For 6 crystals of space group R-3m, the table gives the mean nearest-neighbour distance, isotopically pure lattice thermal conductivity at 300 K and minimum optical phonon frequency as calculated in VASP at the PBEsol level.

<table>
<tr><th>crystal</th><th>mean nearest-neighbour distance (Å)</th><th>lattice thermal conductivity at 300 K, single isotopes (W/(m K))</th><th>min. optical phonon at Γ (cm⁻¹)</th></tr>
<tr><td>Sr2AsBr</td><td>3.1107</td><td>1.6</td><td>66.9</td></tr>
<tr><td>RbYS2</td><td>2.8769</td><td>4.2</td><td>78.0</td></tr>
<tr><td>AlIn3N4</td><td>2.2330</td><td>6.0</td><td>91.9</td></tr>
<tr><td>ScAl2InN4</td><td>2.1238</td><td>11.0</td><td>115.7</td></tr>
<tr><td>Mg3Zn2O5</td><td>2.1114</td><td>9.7</td><td>91.6</td></tr>
<tr><td>Mg3ZnO4</td><td>2.1058</td><td>11.7</td><td>126.2</td></tr>
</table>

The mean nearest-neighbour distance ranges from 2.1058 Å for Mg3ZnO4 to 3.1107 Å for Sr2AsBr. Compared pair by pair, the crystal whose mean nearest-neighbour distance is larger usually has the lower isotopically pure lattice thermal conductivity at 300 K. The tendency does not hold for ScAl2InN4 and Mg3Zn2O5. Although ScAl2InN4 has a larger mean nearest-neighbour distance (2.1238 Å against 2.1114 Å), its isotopically pure lattice thermal conductivity at 300 K of 11.0 W/(m K) is higher than the 9.7 W/(m K) of Mg3Zn2O5.